**Point defects in crystals that contain gold and their calculated maximum shift of a host atom and outward shift of the neighbours**

This table contains the maximum shift of a host atom and outward shift of the neighbours of 13 point defects in crystals that contain gold. All values were obtained from calculations with PBE in the unnamed code.

```
crystal      crystal structure                                                                   defect  max. shift of a host atom (Å)  mean outward shift of neighbours (Å)
GaAuGeTe4                  I-4                                      Te-on-Au antisite, cell of 35 atoms                          0.672                                  0.29
NiAu                      R-3m                                      Au-on-Ni antisite, cell of 32 atoms                          0.084                                  0.07
Al5Ga3Au4                P-43m                               Al vacancy (site 2 of 3), cell of 23 atoms                          0.060                                  0.05
Ga2InAu2              P6_3/mmc                                             Ga vacancy, cell of 29 atoms                          0.108                                  0.05
CuAu                   WC type                                             Cu vacancy, cell of 35 atoms                          0.082                                  0.02
Cu8Ag3AuSn4                 Cm  Au-on-Ag antisite (next to 2 Ag, 1 Au, 5 Cu and 4 Sn), cell of 32 atoms                          0.074                                  0.01
NaAu2                 I4_1/amd    Au vacancy, −0.5% biaxial strain in the (001) plane, cell of 23 atoms                          0.109                                 -0.02
Au3Pd               Cu3Au type                                             Pd vacancy, cell of 31 atoms                          0.032                                 -0.03
Ag3Au3Sn2                 Amm2                        Au-on-Sn antisite (site 1 of 2), cell of 32 atoms                          0.100                                 -0.05
Au                         hcp                                             Au vacancy, cell of 35 atoms                          0.063                                 -0.05
MnAu2                   I4/mmm                                             Au vacancy, cell of 26 atoms                          0.150                                 -0.07
CuAuSn2                  P-6m2              Cu-on-Sn antisite (next to 3 Au and 3 Cu), cell of 32 atoms                          0.131                                 -0.09
Cd8Au5                   I-43m                              Cd vacancy (11-fold site), cell of 25 atoms                          0.488                                 -0.15
```

For the crystals considered here, the maximum shift of a host atom and the outward shift of the neighbours vary largely independently of each other. Of the crystals in the table, the Te-on-Au antisite in GaAuGeTe4 has the largest maximum shift of a host atom (0.672 Å) and the Pd vacancy in Au3Pd the smallest (0.032 Å).